## Densities of states near the Fermi level of crystals of space group P-3m1 that contain oxygen

Table 1 gives calculated values of densities of states near the Fermi level for 12 crystals of space group P-3m1 that contain oxygen. The calculations used PBEsol and were run in FLEUR MaX-R8.1. Mean atomic masses are fixed by the composition. They do not depend on the calculations.

| crystal | mean atomic mass (u) | DOS within 0.2 eV of the Fermi level (states/eV per atom) |
|---|---|---|
| Li2CrO2 | 19.57 | 0.88 |
| Li2FeO2 | 20.34 | 0.34 |
| LiTiO2 | 21.70 | 0.34 |
| LaTiAl2O6 | 33.67 | 0.41 |
| Nb4BCO2 | 53.31 | 0.34 |
| Li2Ag4O3 | 54.82 | 0.46 |
| Hf2VO6 | 55.99 | 0.33 |
| Ti4In2CO | 56.14 | 0.55 |
| Ce2O3 | 65.65 | 1.72 |
| HfTa2O6 | 70.71 | 0.28 |
| Eu3SO2 | 86.66 | 1.28 |
| Pb3SO2 | 114.28 | 0.03 |

Knowing the mean atomic mass of a crystal in this table says little about its density of states near the Fermi level. The density of states near the Fermi level ranges from 0.03 states/eV per atom for Pb3SO2 to 1.72 states/eV per atom for Ce2O3.